Refractive index, transverse speed of sound and maximum zone-centre phonon frequency without LO shift of crystals that contain aluminium

Below are 13 crystals that contain aluminium. The refractive index, transverse speed of sound and maximum zone-centre phonon frequency without LO shift shown for them are PBEsol results from VASP 6.6.1.

<table>
<tr><th>crystal</th><th>long-wavelength refractive index</th><th>transverse speed of sound (km/s)</th><th>max. phonon at Γ, no LO shift (cm⁻¹)</th></tr>
<tr><td>LiAlC2O6 (R-3)</td><td>1.704</td><td>4.3</td><td>1446.0</td></tr>
<tr><td>AlB2N3 (Cmc2_1)</td><td>2.181</td><td>7.9</td><td>996.1</td></tr>
<tr><td>SrLaTiAlO6 (F-43m)</td><td>2.288</td><td>4.5</td><td>812.3</td></tr>
<tr><td>Al2O3 (R-3)</td><td>1.778</td><td>5.9</td><td>727.4</td></tr>
<tr><td>GaAl3N4 (Cm)</td><td>2.200</td><td>5.4</td><td>710.8</td></tr>
<tr><td>NaLiAl2O4 (C2/m)</td><td>1.743</td><td>5.4</td><td>687.0</td></tr>
<tr><td>YAl2InN4 (P-42m)</td><td>2.516</td><td>3.4</td><td>657.0</td></tr>
<tr><td>AlGaIn2O6 (R3)</td><td>2.105</td><td>3.6</td><td>652.5</td></tr>
<tr><td>YScAl2N4 (P-42m)</td><td>2.498</td><td>3.5</td><td>648.4</td></tr>
<tr><td>Sc2AlIn3N6 (C2/m)</td><td>2.966</td><td>4.2</td><td>605.7</td></tr>
<tr><td>AlGaS5 (I-4)</td><td>2.962</td><td>3.0</td><td>466.8</td></tr>
<tr><td>Al2GaIn2P5 (Cm)</td><td>3.135</td><td>3.3</td><td>433.4</td></tr>
<tr><td>Al6As5P (Pm)</td><td>3.058</td><td>3.4</td><td>413.6</td></tr>
</table>

Now compare the maximum zone-centre phonon frequency without LO shift with the transverse speed of sound. Crystals whose maximum zone-centre phonon frequency without LO shift is higher mostly have a higher transverse speed of sound too. This is a tendency, not a strict rule. LiAlC2O6 and Al2O3 break the pattern. The maximum zone-centre phonon frequency without LO shift of LiAlC2O6 is higher: 1446.0 cm⁻¹ against 727.4 cm⁻¹. But its transverse speed of sound is lower: 4.3 km/s against 5.9 km/s. In the table, AlB2N3 has the highest transverse speed of sound. That value is 7.9 km/s. At the other end sits AlGaS5, with 3.0 km/s.